# Table of lattice parameter a and density for crystals of space group P3m1 that contain sulfur

Calculations with optB88-vdW in CP2K give the lattice parameter a and density of the 13 crystals of space group P3m1 that contain sulfur listed below. Calculations of this kind do not show whether all of these crystals can be made. Some of them exist only on paper.

```
crystal,a (Å),density (g/cm³)
TiSnSeS3,3.575,4.31
HfSeS,3.700,6.70
NbMoSe3S,3.388,5.90
NbRe3Se3S5,3.347,7.31
TaReTe2S2,3.493,8.30
WMoTe3S,3.500,7.79
ZrSeS,3.741,4.58
HfTeS,3.809,7.05
PtSnSeS3,3.698,6.05
TiSeS,3.488,4.19
TaMoTe3S,3.571,7.48
Sn2SeS3,3.790,4.65
Cd6SeS5,4.229,4.73
```

Sorting by lattice parameter a leaves the density without a recognisable pattern. Cd6SeS5 has the largest lattice parameter a in the table, 4.229 Å, and NbRe3Se3S5 has the smallest, at 3.347 Å. A mean lattice parameter a of 3.486 Å holds for the 3 crystals that contain molybdenum, against 3.687 Å for the rest.